Table of elastic constant C11 and elastic constant C44, crystals of four elements

Scope: 12 crystals of four elements. Quantities: elastic constant C11 and elastic constant C44. All were calculated with PET-OMat-S in UPET.

```
crystal,structure,C11 (GPa),C44 (GPa)
CdSnTeSe,R3m,55.02,3
BaGaCuH6,F-43m,64.91,39
AlGaCu2Te4,I-4,67.63,31
In8SbAs2P5,R3m,89.86,21
In4CdP4S,R3m,100.31,24
MgAl4As4Se,R3m,114.93,26
In2AgAuPd2,P-6m2,145.41,6
Al3In3PN5,P3m1,188.25,52
AlCoNiRu,F-43m,215.88,132
HfFe2PbO6,R3,246.89,43
Al4Ni2AgIr,P4/mmm,248.25,86
NiPd2IrSi2,P3m1,275.50,61
```

NiPd2IrSi2 has the highest elastic constant C11 in the table, at 275.50 GPa. CdSnTeSe has the lowest, at 55.02 GPa. Crystals with a higher elastic constant C44 mostly have a higher elastic constant C11 as well. BaGaCuH6 and In2AgAuPd2 go against this. BaGaCuH6 has the higher elastic constant C44 (39 GPa against 6 GPa), yet its elastic constant C11 is lower: 64.91 GPa against 145.41 GPa. Grouped by whether they contain nickel: mean elastic constant C11 is 246.54 GPa for the 3 that do and 119.25 GPa for those that do not.